**Band gaps of crystals of two elements**

Below you will find 8 crystals of two elements, together with their band gaps. These numbers were calculated using VASP 6.6.1 and PBE+SOC. The mean atomic mass is fixed by the formula alone, so it does not depend on the calculations.

```
crystal             mean atomic mass (u)  band gap (eV)
InP (rock salt)                       73            0.0
ZrB2 (P6/mmm)                         38            0.0
CdSe (zinc blende)                    96            0.4
CdS (zinc blende)                     72            1.0
CdS (wurtzite)                        72            1.1
BaTe (rock salt)                     132            1.3
RbH (rock salt)                       43            2.9
ZrO2 (P4_2/nmc)                       41            4.0
```

There is no clear link between the band gap and the mean atomic mass among these crystals.